## Table of crystals that contain indium with their Poisson's ratio and Young's modulus

Here we compare 7 crystals that contain indium by their Poisson's ratio and Young's modulus. All values come from calculations with PBE+D4 in VASP 6.6.1.

| crystal | structure | Poisson's ratio | Young's modulus (GPa) |
|---|---|---|---|
| GaInSe3 | R3m | 0.295 | 47 |
| InAlSb2 | P-4m2 | 0.286 | 62 |
| InP | zinc blende | 0.294 | 81 |
| AlIn3P4 | P-43m | 0.292 | 89 |
| AlInP2 | P-4m2 | 0.287 | 99 |
| GaInP2 | P-4m2 | 0.272 | 102 |
| Al3InP4 | P-43m | 0.282 | 108 |

The Young's modulus and the Poisson's ratio tend to move in opposite directions: a higher Young's modulus usually comes with a lower Poisson's ratio. AlIn3P4 runs against this tendency: its Young's modulus is higher than that of InAlSb2 (89 GPa against 62 GPa), yet its Poisson's ratio is higher (0.292 against 0.286).